### Table of ionisation energy, band gap and electron affinity for sheets that contain hafnium

Using HSE06@PBE as implemented in GPAW, the ionisation energy, band gap and electron affinity of 17 sheets that contain hafnium were calculated. The results are shown below. The calculations start from structures that had been relaxed beforehand with r2SCAN+D3(BJ).

```
crystal            form  ionisation energy (eV)  band gap (eV)  electron affinity (eV)
ZrHfSn2S8      2 layers                     7.2           2.19                    5.00
Zr2Hf3S10  single layer                     6.9           2.20                    4.75
ZrHf2Se6   single layer                     6.0           1.40                    4.61
HfSn3S8    single layer                     7.4           1.85                    5.54
Hf3Se5S    single layer                     6.1           1.53                    4.58
HfSe2      single layer                     6.0           1.44                    4.57
Zr2HfSe6       2 layers                     6.0           1.32                    4.70
HfSn2S6        2 layers                     7.2           1.88                    5.32
Hf4Se3S5   single layer                     6.4           1.75                    4.68
ZrHf2Se5S  single layer                     6.1           1.50                    4.61
HfSeS          5 layers                     6.2           1.41                    4.81
HfPt2S6        2 layers                     6.7           2.23                    4.51
Hf2Se3S    single layer                     6.2           1.50                    4.65
ZrHfSe3S   single layer                     6.2           1.39                    4.77
ZrHf4Se10      2 layers                     6.0           1.33                    4.65
HfPtS4     single layer                     6.6           1.61                    4.95
Hf2SnS6        2 layers                     7.1           1.86                    5.28
```

Of all entries, Zr2HfSe6 has the smallest band gap at 1.32 eV, and HfPt2S6 the largest at 2.23 eV. Taken as a whole, the table shows a tendency for the band gap to be larger in crystals whose ionisation energy is higher.

For HfSn3S8 (ionisation energy 7.4 eV, band gap 1.85 eV) and HfPt2S6 (ionisation energy 6.7 eV, band gap 2.23 eV), the tendency fails: the higher ionisation energy belongs to HfSn3S8, yet its band gap is smaller. For the 10 crystals in the table that contain selenium, the mean band gap comes to 1.46 eV. The remaining crystals have a mean of 1.97 eV.